## Computed minimum optical phonon frequency, volume per atom and maximum zone-centre phonon frequency without LO shift in crystals of space group Pa-3

For 17 crystals of space group Pa-3 I calculated the minimum optical phonon frequency, volume per atom and maximum zone-centre phonon frequency without LO shift with MACE-MPA-0, using MACE 0.3.16, and the following table sets out the results.

```
crystal  min. optical phonon at Γ (cm⁻¹)  volume per atom (Å³)  max. phonon at Γ, no LO shift (cm⁻¹)
FeSe2                             122.81                 15.92                                 263.2
PdAs2                              85.28                 18.76                                 236.6
PdSb2                              54.72                 23.62                                 176.8
PtAs2                              98.87                 18.39                                 273.5
CoSb2                              66.78                 20.22                                 227.7
NiAs2                              94.27                 15.99                                 251.3
MgO2                              179.53                  9.87                                 763.5
HfS2O6                             54.80                 16.61                                 944.1
HgSe2                              10.69                 26.95                                 237.2
ZnSb2                              10.61                 25.45                                 153.3
SnP2                               58.68                 21.44                                 432.0
GaSb2                              23.55                 26.19                                 148.6
FeS2                              188.85                 13.25                                 386.6
PtSb2                              63.89                 23.45                                 176.8
PdTe2                              41.94                 25.07                                 135.7
FeTe2                              82.84                 20.32                                 238.0
HgO2                               37.99                 14.87                                 753.2
```

On the whole, crystals with a larger volume per atom have a lower maximum zone-centre phonon frequency without LO shift, though the rule is not strict. Compare HfS2O6 and FeS2. The volume per atom is 16.61 Å³ for HfS2O6 and 13.25 Å³ for FeS2, the maximum zone-centre phonon frequency without LO shift 944.1 cm⁻¹ and 386.6 cm⁻¹. Here the crystal with the larger volume per atom has the higher maximum zone-centre phonon frequency without LO shift, contrary to the trend. The maximum zone-centre phonon frequency without LO shift ranges from 135.7 cm⁻¹ for PdTe2 up to 944.1 cm⁻¹ for HfS2O6. Among the 3 crystals that contain oxygen, the maximum zone-centre phonon frequency without LO shift averages 820.3 cm⁻¹. Among the others it averages 238.4 cm⁻¹. Consider FeS2 386.6 cm⁻¹, FeSe2 263.2 cm⁻¹, FeTe2 238.0 cm⁻¹. Each step replaces an element by the next one down the same group, and each step lowers the maximum zone-centre phonon frequency without LO shift.